We calculated minimum direct gaps for 9 crystals that contain silicon with revTPSS, using VASP. The table gives the results. The underlying structures come from a prior relaxation with r2SCAN. The mean atomic mass column follows directly from each formula and was not calculated.

```
crystal       structure  minimum direct gap (eV)  mean atomic mass (u)
CdAg2SiTe4        I-42m                      0.4                   108
SiSn        zinc blende                      0.8                    73
SiGe                R3m                      0.8                    50
AlSiP3             Pnma                      1.3                    30
Si3Sn3N8             Pm                      1.6                    39
TiSi2GeO8          P3m1                      4.7                    25
ZrSiO4               P2                      5.2                    31
Y2Si2O7          P2_1/c                      5.2                    31
MgSiO3              R-3                      6.4                    20
```

The largest minimum direct gap is found for MgSiO3 and the smallest minimum direct gap for CdAg2SiTe4, at 6.4 eV and 0.4 eV. The mean atomic mass and the minimum direct gap largely run against each other: a higher mean atomic mass usually comes with a smaller minimum direct gap. ZrSiO4 departs from this. Its mean atomic mass is higher than that of AlSiP3 (31 u against 30 u), yet its minimum direct gap is larger (5.2 eV against 1.3 eV).